The mean nearest-neighbour distance, density of states near the Fermi level, work function and maximum atomic spin moment of films that contain platinum from calculation

Below are the mean nearest-neighbour distance, density of states near the Fermi level, work function and maximum atomic spin moment of 8 films that contain platinum, all calculated with PBEsol using the unnamed code.

```
crystal             crystal structure                     film  mean nearest-neighbour distance (Å)  DOS within 0.2 eV of the Fermi level (states/eV per atom)  work function (eV)  max. spin moment of an atom (μB)
Ni2Pt(001)                       Immm                    7.7 Å                                2.483                                                       1.71                 4.7                               0.8
CoPt2Rh(010)                     C2/m                    8.1 Å                                2.550                                                       1.63                 5.0                               2.1
Zn2Co3Pt15(111)                     –  11 Å, Zn at the surface                                2.671                                                       1.28                 5.4                               2.0
MnCoNiPt(110)                       –   8 Å, Mn at the surface                                2.462                                                       1.12                 5.0                               3.6
MnCo2Ni2CuPt2(110)                  –   8 Å, Cu at the surface                                2.460                                                       1.12                 5.1                               3.1
Fe6AuPt(111)                        –   8 Å, Au at the surface                                2.548                                                       1.10                 5.0                               2.7
CoCu5Pt(010)                       Cm                    3.9 Å                                2.416                                                       0.76                 4.7                               1.8
Mn2PtRuP2(100)                 Pmn2_1                    3.6 Å                                2.385                                                       0.74                 4.6                               3.6
```

At the top of the mean nearest-neighbour distance range is Zn2Co3Pt15(111) with 2.671 Å, and at the bottom is Mn2PtRuP2(100) with 2.385 Å. Where the density of states near the Fermi level is higher, the mean nearest-neighbour distance is mostly larger too. Ni2Pt(001) does not follow this: its density of states near the Fermi level is higher than that of Zn2Co3Pt15(111) (1.71 states/eV per atom against 1.28 states/eV per atom), yet its mean nearest-neighbour distance is smaller (2.483 Å against 2.671 Å).